Table: minimum direct gap, electron affinity and ionisation energy of films that contain nitrogen

The table below lists 13 films that contain nitrogen with their minimum direct gap, electron affinity and ionisation energy. All values were calculated with optB88-vdW in SIESTA. The crystal structures had been relaxed with PBEsol before these calculations.

| crystal | crystal structure | film | minimum direct gap (eV) | electron affinity (eV) | ionisation energy (eV) |
|---|---|---|---|---|---|
| ScAl2B3N6(11-20) | – | 9 Å, Sc at the surface | 2.43 | 1.03 | 3.4 |
| Sc3Al2N5(110) | I4/mmm | 6.5 Å | 1.07 | 2.60 | 3.7 |
| Al2InB3N6(11-20) | – | 9 Å, In at the surface | 0.87 | 3.56 | 4.4 |
| Hf2N2O(100) | C2/m | 11.1 Å | 2.19 | 3.00 | 4.8 |
| AlBN2(010) | Cm | 4.0 Å | 1.04 | 3.93 | 5.0 |
| Ta3N5(001) | Cmcm | 5.1 Å | 0.79 | 4.53 | 5.3 |
| AlGa3In2N6(10-10) | P31m | 4.9 Å | 0.74 | 4.53 | 5.3 |
| InN(110) | zinc blende | 8.8 Å | 0.55 | 4.84 | 5.3 |
| GaIn3N4(010) | Cm | 6.9 Å | 0.82 | 4.78 | 5.5 |
| ZnSiN2(11-20) | R3m | 6.1 Å | 1.62 | 4.18 | 5.8 |
| Si3N4(0001) | P6_3/m | 7.3 Å | 1.87 | 4.05 | 5.9 |
| Si2GeN4(010) | P2_1/m | 4.4 Å | 0.67 | 5.42 | 6.0 |
| TiMoN2O2(001) | C2/m | 18.9 Å | 1.53 | 5.20 | 6.5 |

Of all crystals here, InN(110) comes out with the smallest minimum direct gap, 0.55 eV. At the other end is ScAl2B3N6(11-20), with 2.43 eV. In most cases, the crystal with the larger minimum direct gap has the smaller electron affinity. This does not hold for TiMoN2O2(001) and Ta3N5(001). The minimum direct gap of TiMoN2O2(001) is larger (1.53 eV against 0.79 eV), but its electron affinity of 5.20 eV is larger than the 4.53 eV of Ta3N5(001). Likewise, ZnSiN2(11-20) does not follow the tendency when set beside Al2InB3N6(11-20). Its minimum direct gap (1.62 eV) is larger than that of Al2InB3N6(11-20) (0.87 eV), while its electron affinity (4.18 eV) is larger than that of Al2InB3N6(11-20) (3.56 eV). Among the entries, 4 crystals contain indium. Their minimum direct gap averages 0.74 eV, and that of the other crystals 1.47 eV.